**Calculated density and volume per atom of elemental crystals**

The table lists the density and volume per atom of 10 elemental crystals. All values were calculated with revPBE in the unnamed plane-wave code.

```
crystal        density (g/cm³)  volume per atom (Å³)
Os (diamond)            14.595                  21.6
Rh (P6_3/mmc)           11.968                  14.3
Sn (I4/mmm)              6.880                  28.6
P (fcc)                  3.497                  14.7
P (Pm-3n)                3.459                  14.9
Mg (P6/mmm)              1.687                  23.9
Ca (P6/mmm)              1.496                  44.5
Na (C2/c)                0.966                  39.5
Na (Pm-3n)               0.964                  39.6
Mg (diamond)             0.963                  41.9
```

Compare the density with the volume per atom. Where the density is higher, the volume per atom tends to be smaller. Compare Os with P (fcc). Os has a density of 14.595 g/cm³, P (fcc) one of 3.497 g/cm³. Still, Os has a larger volume per atom, with 21.6 Å³ against 14.7 Å³. The higher density of Os comes from its heavier atoms. On average they weigh 190 u, against 31 u in P (fcc). This outweighs the larger volume per atom of Os. Sn and P (Pm-3n) also depart from the tendency: Sn has the higher density (6.880 g/cm³ against 3.459 g/cm³), yet its volume per atom is larger (28.6 Å³ against 14.9 Å³). The atoms of Sn take up more room than those of P (Pm-3n). Yet Sn has the higher density. The reason is the mean atomic mass: 119 u for Sn, 31 u for P (Pm-3n). The heavier atoms more than make up for the extra volume. The highest density in the table belongs to Os, at 14.595 g/cm³. The lowest belongs to Mg (diamond), at 0.963 g/cm³.